**Calculated change in volume per atom, distance to the site's neighbours and density of states near the Fermi level for a set of point defects in crystals that contain nitrogen**

The table below collects the change in volume per atom, distance to the site's neighbours and density of states near the Fermi level of 8 point defects in crystals that contain nitrogen, all of which were calculated at the PBEsol level with Quantum ESPRESSO 7.5.

```
crystal   crystal structure                                            defect  change in volume (%)  mean distance to neighbours (Å)  DOS within 0.4 eV of the Fermi level (states/eV per atom)
Sc8CN3                 R-3m                        Ta-doped, cell of 24 atoms                 −1.63                             2.15                                                       0.66
Zr2HfN3               P-3m1                                           16.7% O                 −0.07                             2.31                                                       0.34
NbN               NiAs type                                            25% Ta                 −0.04                             2.19                                                       0.20
ZrNbN2                 Pmma                                           12.5% O                  0.16                             2.27                                                       0.36
Zr2Hf3N5               C2/m                                             20% O                  0.16                             2.32                                                       0.33
Hf2CN                  R-3m  25% Zr, −0.5% biaxial strain in the (0001) plane                  0.61                             2.32                                                       0.24
HfN               rock salt                         P-doped, cell of 32 atoms                  3.34                             2.40                                                       0.29
TaNb4N5               P-6m2                                            25% Bi                 10.50                             2.70                                                       0.32
```

In most of these crystals a larger distance to the site's neighbours is matched by a larger change in volume per atom, although this holds as a tendency rather than a rule. One pair that goes against it is Zr2HfN3 with 16.7% O and NbN with 25% Ta. Although Zr2HfN3 with 16.7% O has the larger distance to the site's neighbours, 2.31 Å compared with 2.19 Å, its change in volume per atom of −0.07 % is smaller than the −0.04 % of NbN with 25% Ta.